## Crystals of space group P6/mmm that contain carbon compared by lattice parameter a and density

Calculations with PBE in the unnamed plane-wave code supplied the lattice parameter a and density shown for the 6 crystals of space group P6/mmm that contain carbon in this table.

| crystal | a (Å) | density (g/cm³) |
|---|---|---|
| LiCdC12 | 4.296 | 2.2 |
| LiHgC12 | 4.297 | 3.0 |
| LaDyRu6C4 | 5.528 | 10.3 |
| LiMgC12 | 4.352 | 2.4 |
| LiZnC12 | 4.296 | 1.9 |
| LiAgC12 | 4.287 | 2.3 |

Crystals with a higher density tend to have a larger lattice parameter a as well, though the trend is not strict. Compare LiAgC12 with LiZnC12. The former has the higher density, 2.3 g/cm³ against 1.9 g/cm³, but its lattice parameter a is smaller, 4.287 Å against 4.296 Å. Of the crystals in the table, LaDyRu6C4 has the largest lattice parameter a, at 5.528 Å, and LiAgC12 has the smallest, at 4.287 Å.